**Calculated formation energy and density of states near the Fermi level of crystals that contain carbon**

For 10 crystals that contain carbon, the formation energy and density of states near the Fermi level listed here come from calculations with PBE, carried out in Quantum ESPRESSO 7.5. Unlike the other columns, the mean atomic mass needs no calculation of this kind, since it comes straight from the formula. These calculations say nothing about whether each crystal can be made in practice, and a few of them have so far existed only on paper.

| crystal | structure | formation energy (eV/atom) | DOS within 0.2 eV of the Fermi level (states/eV per atom) | mean atomic mass (u) |
|---|---|---|---|---|
| HfTi2CN2 | Immm | -1.47 | 0.3 | 52 |
| Ti5C2N3 | Immm | -1.43 | 0.4 | 31 |
| ZrNb2CN2 | P-3m1 | -1.14 | 0.4 | 53 |
| Ti4TaC5 | R-3m | -0.87 | 0.2 | 43 |
| TiWPC | P-6m2 | -0.66 | 0.4 | 69 |
| V2AlC | P6_3/mmc | -0.57 | 0.6 | 35 |
| TaMo3C4 | Cmmm | -0.08 | 0.6 | 65 |
| Si2Ge2SnC | Cm | 0.30 | 0.2 | 55 |
| WGeC2 | P3m1 | 0.58 | 0.2 | 70 |
| GePb8C | Imm2 | 0.60 | 0.4 | 174 |

There is a general trend linking the two properties. Crystals whose mean atomic mass is higher mostly have a formation energy that is higher too. The trend does not always hold. ZrNb2CN2 has a higher mean atomic mass than V2AlC (53 u against 35 u), yet its formation energy is lower: -1.14 eV/atom compared with -0.57 eV/atom. Averaged over the 3 crystals that contain germanium, the formation energy comes to 0.49 eV/atom. The remaining crystals average -0.89 eV/atom. A near tie in mean atomic mass (69 u for TiWPC, 70 u for WGeC2) does not carry over to the formation energy, which is -0.66 eV/atom for TiWPC and 0.58 eV/atom for WGeC2. At one end of the range stands GePb8C, whose formation energy of 0.60 eV/atom is the highest here. At the other end is HfTi2CN2, with -1.47 eV/atom.